# Films with (110) faces: density of states near the Fermi level and work function

Calculated values of density of states near the Fermi level and work function for 15 films with (110) faces follow. Method: r2SCAN+rVV10. Program: VASP. All calculations use structures relaxed earlier with r2SCAN.

| crystal | crystal structure | film | DOS within 0.2 eV of the Fermi level (states/eV per atom) | work function (eV) |
|---|---|---|---|---|
| NiIrSiGe(110) | Pmm2 | 9.1 Å | 0.34 | 4.9 |
| TiRu(110) | CsCl type | 10.8 Å | 0.61 | 4.7 |
| ZnRu2Ge(110) | P4/mmm | 4.2 Å | 1.46 | 4.8 |
| FeSi2(110) | fluorite | 5.7 Å | 0.66 | 4.9 |
| ScZn(110) | CsCl type | 14.0 Å | 0.97 | 4.0 |
| ScAg(110) | CsCl type | 14.4 Å | 0.90 | 3.8 |
| RhO2(110) | rutile | 6.3 Å | 0.73 | 6.7 |
| LiPd2Sn(110) | Heusler | 8.9 Å | 0.38 | 4.3 |
| WAs(110) | I4_1md | 7.1 Å | 0.50 | 4.6 |
| Cr2In(110) | I4/mmm | 10.6 Å | 0.86 | 4.7 |
| NiRu(110) | P4/mmm | 7.2 Å | 1.60 | 5.0 |
| HfTaB2(110) | P4/mmm | 9.3 Å | 0.54 | 5.1 |
| TiTaRu2(110) | P4/mmm | 6.5 Å | 0.74 | 4.7 |
| PdPt(110) | P4/mmm | 17.5 Å | 1.77 | 5.5 |
| WSi2(110) | I4/mmm | 4.5 Å | 0.62 | 4.4 |

No clear link between density of states near the Fermi level and work function appears here. Of the crystals, 3 contain silicon. Their mean density of states near the Fermi level is 0.54 states/eV per atom, against 0.92 states/eV per atom for the rest.